Let us work through a set of 7 point defects in crystals that contain tungsten. Their maximum gap near the Fermi level, distance to the site's neighbours and change in volume per atom were calculated with GPAW 26.7.0 at the PBE+D3(BJ) level and are listed below.

| crystal | crystal structure | defect | max. gap near the Fermi level (eV) | mean distance to neighbours (Å) | change in volume (%) |
|---|---|---|---|---|---|
| WMoSe3S | P3m1 | 25% Bi | 0.74 | 2.833 | 3.3 |
| WS2 | R3m | 12.5% Sb | 0.69 | 2.744 | 2.5 |
| W3MoSe8 | Pmm2 | Br-doped, cell of 24 atoms | 0.64 | 2.622 | -0.3 |
| WSe2 | P6_3/mmc | P-doped, cell of 24 atoms | 0.55 | 2.412 | -1.3 |
| WMo3S8 | P-6m2 | Re-doped, cell of 48 atoms | 0.40 | 2.392 | -0.4 |
| W2Se3S | P3m1 | 8.33% Br | 0.35 | 2.629 | 0.5 |
| WMoTe2Se2 | P-6m2 | P-doped, cell of 24 atoms | 0.21 | 2.434 | -1.6 |

In most rows, the distance to the site's neighbours is larger when the change in volume per atom is larger. This is a tendency rather than a strict rule. Compare Re-doped WMo3S8 and P-doped WMoTe2Se2. Re-doped WMo3S8 has the larger change in volume per atom, -0.4 % against -1.6 %. But its distance to the site's neighbours, 2.392 Å, is smaller than the 2.434 Å of P-doped WMoTe2Se2.

If we pick out the 4 crystals that contain sulfur, their mean change in volume per atom is 1.5 %, compared with -1.1 % for the remaining ones. The largest change in volume per atom in the table belongs to WMoSe3S with 25% Bi (3.3 %). The smallest belongs to P-doped WMoTe2Se2 (-1.6 %).